PBE+D3(BJ) calculations in GPAW 26.7.0 give the ionisation energy and minimum direct gap shown below for 17 sheets that contain bismuth.

| crystal | form | ionisation energy (eV) | minimum direct gap (eV) |
|---|---|---|---|
| Bi2Te2Se | 3 layers | 4.992 | 0.4 |
| Bi5SbTe8Se | 2 layers | 4.923 | 0.5 |
| Bi2Sb4Te3Se6 | 2 layers | 5.196 | 0.5 |
| Bi4TeSe5 | 2 layers | 5.504 | 0.5 |
| Bi2Se3 | turned 180°, Se over Bi | 5.577 | 0.6 |
| Bi4Te4SeS | 2 layers | 5.086 | 0.6 |
| SnBiSbTe4 | single layer | 4.867 | 0.8 |
| Bi2TeSe2 | parallel, Se over Bi | 5.525 | 0.9 |
| BiSb7Te12 | single layer | 4.943 | 0.9 |
| ScBi2SbTe4Se2 | 2 layers | 5.201 | 1.0 |
| Bi2S3 | turned 180°, S over S | 6.116 | 1.1 |
| Bi4Te5Se | single layer | 5.341 | 1.3 |
| Bi2PICl2 | single layer | 5.116 | 1.3 |
| BiSbS2I2 | single layer | 5.945 | 1.8 |
| BiIO | 2 layers | 6.276 | 1.9 |
| ScBiS3 | single layer | 6.495 | 2.2 |
| LiBiCl4 | 2 layers | 7.430 | 3.1 |

Crystals whose minimum direct gap is larger tend to have a higher ionisation energy as well. An exception: Bi2PICl2 has the larger minimum direct gap (1.3 eV against 0.6 eV for Bi2Se3) but a lower ionisation energy (5.116 eV against 5.577 eV). Of all entries, LiBiCl4 has the highest ionisation energy, at 7.430 eV, and SnBiSbTe4 the lowest, at 4.867 eV.